## Table of density, Young's modulus and elastic constant C12 for crystals that contain lithium

The table below lists the density, Young's modulus and elastic constant C12 of 19 crystals that contain lithium, all of which I calculated with vdW-DF-cx in SIESTA 5.4.2.

| crystal | structure | density (g/cm³) | Young's modulus (GPa) | C12 (GPa) |
|---|---|---|---|---|
| LiMgAl | half-Heusler | 1.493 | 16 | 25 |
| NaLi2As | Heusler | 2.730 | 55 | 17 |
| LiNbCl6 | R-3 | 2.855 | 35 | 10 |
| LiMgSb | half-Heusler | 3.853 | 45 | 36 |
| LiNbO3 | R3c | 4.590 | 154 | 63 |
| LiTiAlPd | F-43m | 5.432 | 187 | 94 |
| Li2InAg | F-43m | 5.549 | 58 | 46 |
| Li2InPd | F-43m | 5.992 | 59 | 59 |
| LiZrAlPd | F-43m | 6.044 | 178 | 93 |
| Li2TaSbO6 | R3 | 6.397 | 235 | 49 |
| LiBiSO | P4/nmm | 6.577 | 103 | 63 |
| Li2SnPb | P4/mmm | 6.584 | 38 | 18 |
| LiLuCu2 | Heusler | 7.913 | 38 | 71 |
| LiIn2Rh | Heusler | 8.254 | 101 | 83 |
| Li2InPt | F-43m | 8.336 | 68 | 73 |
| LiMgPtSn | F-43m | 8.396 | 109 | 75 |
| LiHfAlPd | F-43m | 8.473 | 180 | 98 |
| Li2AgAu | Heusler | 8.801 | 61 | 52 |
| LiIn2Pt | Heusler | 10.020 | 80 | 80 |

I see a general tendency for the Young's modulus to be higher in crystals whose elastic constant C12 is higher. The tendency does not hold for LiIn2Pt and Li2TaSbO6: with 80 GPa the elastic constant C12 of LiIn2Pt is higher than the 49 GPa of Li2TaSbO6, while the Young's modulus of LiIn2Pt, 80 GPa, is lower than that of Li2TaSbO6, 235 GPa. Of the crystals listed, Li2TaSbO6 has the highest Young's modulus, 235 GPa, and LiMgAl the lowest, 16 GPa.